The densities of states near the Fermi level of crystals of two elements

The table lists the densities of states near the Fermi level of 10 crystals of two elements, calculated with WC in Quantum ESPRESSO. All structures used here had previously been relaxed with LDA. The mean atomic mass is not a result of the calculations but follows from the formula.

```
crystal	structure	mean atomic mass (u)	DOS within 0.2 eV of the Fermi level (states/eV per atom)
CuH2	rutile	21.9	0.15
Al2Co	Cmmm	37.6	0.42
CoSi2	fluorite	38.4	0.33
CoGe2	Cmmm	68.1	0.66
NiPd	R-3m	82.6	1.52
In4Ag3	I4/mmm	111.8	0.32
NiPt	R-3m	126.9	1.43
PtSn4	Ccce	134.0	0.30
In4Au3	I4/mmm	150.0	0.29
PdPt	R-3m	150.8	1.76
```

The mean atomic mass does not follow the density of states near the Fermi level in any clear way here. No crystal in the table exceeds the density of states near the Fermi level of PdPt (1.76 states/eV per atom), and none falls below that of CuH2 (0.15 states/eV per atom).